The following table gives density of states near the Fermi level and density for 11 crystals of four elements. These are calculated values, obtained with CP2K at the PBE+D3 level.

| crystal | DOS within 0.2 eV of the Fermi level (states/eV per atom) | density (g/cm³) |
|---|---|---|
| GaInSbAs (P3m1) | 0.118 | 5.3 |
| Si2GeSnC2 (P3m1) | 0.124 | 4.8 |
| AlGa3As2N2 (Cmm2) | 0.133 | 5.2 |
| Ga2InSbP2 (P3m1) | 0.143 | 4.8 |
| Cd2CuSnO4 (P4mm) | 0.148 | 6.6 |
| Ga2InSbN2 (P3m1) | 0.232 | 6.4 |
| InB3Sb2P2 (Pm) | 0.302 | 5.3 |
| AlGaSbN (R3m) | 0.303 | 5.0 |
| RbInCu2O4 (Amm2) | 0.358 | 5.6 |
| GaIn2SeS3 (P3m1) | 0.426 | 4.5 |
| GaAuTeSe (P-6m2) | 0.435 | 6.9 |

For density, the extremes are GaAuTeSe at 6.9 g/cm³ and GaIn2SeS3 at 4.5 g/cm³, the former being the highest and the latter the lowest in the table. Comparing density with density of states near the Fermi level across the table shows no obvious pattern.